**Crystals of space group P6_3/mmc: elastic constant C33, minimum optical phonon frequency, formation energy and bulk modulus**

For 9 crystals of space group P6_3/mmc, we calculated elastic constant C33, minimum optical phonon frequency, formation energy and bulk modulus with PBEsol, using VASP. The results are given in the following table.

| crystal | C33 (GPa) | min. optical phonon at Γ (cm⁻¹) | formation energy (eV/atom) | bulk modulus (GPa) |
|---|---|---|---|---|
| YN | 302.88 | 119.5 | -1.7624 | 138 |
| Zr2RuN | 387.46 | 50.9 | -1.0374 | 205 |
| InAuO2 | 340.60 | 35.7 | -1.0359 | 136 |
| Nb2Al3Pt | 341.40 | 82.6 | -0.6909 | 179 |
| LiLaSi | 84.53 | -95.7 | -0.5253 | 59 |
| SrAlSn | 49.52 | 44.0 | -0.4821 | 43 |
| SrAl2Bi2 | 65.38 | 27.7 | -0.2549 | 41 |
| Ti2In | 231.31 | 48.8 | -0.1575 | 116 |
| Ti2Zn | 220.83 | 41.1 | -0.1039 | 122 |

When the crystals are compared pairwise, the one with the higher bulk modulus mostly has the higher elastic constant C33 too. An exception is found in YN and InAuO2. The bulk modulus is 138 GPa for YN and 136 GPa for InAuO2, so YN has the higher bulk modulus, while its elastic constant C33, 302.88 GPa, is lower than that of InAuO2, 340.60 GPa. The elastic constant C33 ranges from 49.52 GPa for SrAlSn to 387.46 GPa for Zr2RuN. Negative entries in the phonon table are how imaginary frequencies are listed. Any such entry means that the structure, as given, is not stable.